**Calculated outward shift of the neighbours and maximum shift of a host atom of magnesium vacancies**

Listed below are 9 magnesium vacancies with their outward shift of the neighbours and maximum shift of a host atom. The values were calculated in MACE 0.3.16 at the MACE-MPA-0+D3(BJ) level.

| crystal | crystal structure | defect | mean outward shift of neighbours (Å) | max. shift of a host atom (Å) |
|---|---|---|---|---|
| MgZnSeS | P3m1 | Mg vacancy, cell of 35 atoms | -0.2 | 0.306 |
| MgCdTe2 | P3m1 | Mg vacancy, cell of 35 atoms | -0.2 | 0.281 |
| Mg2Ge | antifluorite | Mg vacancy, cell of 23 atoms | 0.0 | 0.116 |
| MgZnSi2O6 | R3 | Mg vacancy, cell of 39 atoms | 0.1 | 0.302 |
| MgS | P6_3mc | Mg vacancy (site 2 of 4), cell of 47 atoms | 0.1 | 0.303 |
| Mg2SnO4 | spinel | Mg vacancy, cell of 27 atoms | 0.1 | 0.136 |
| Mg14Ge5O24 | Pbam | Mg vacancy (site 6 of 6), cell of 85 atoms | 0.1 | 0.208 |
| MgZn2O3 | Cm | Mg vacancy (site 2 of 2), cell of 35 atoms | 0.2 | 0.206 |
| Mg4ZnCdO6 | Cm | Mg vacancy (site 1 of 4), cell of 35 atoms | 0.2 | 0.482 |

The calculated maximum shift of a host atom was largest for the Mg vacancy in Mg4ZnCdO6 (0.482 Å) and smallest for the Mg vacancy in Mg2Ge (0.116 Å). No clear relation between the outward shift of the neighbours and the maximum shift of a host atom was seen in this table. Of the crystals in the table, 4 contain zinc. Their maximum shift of a host atom averaged 0.324 Å, whereas the others averaged 0.209 Å.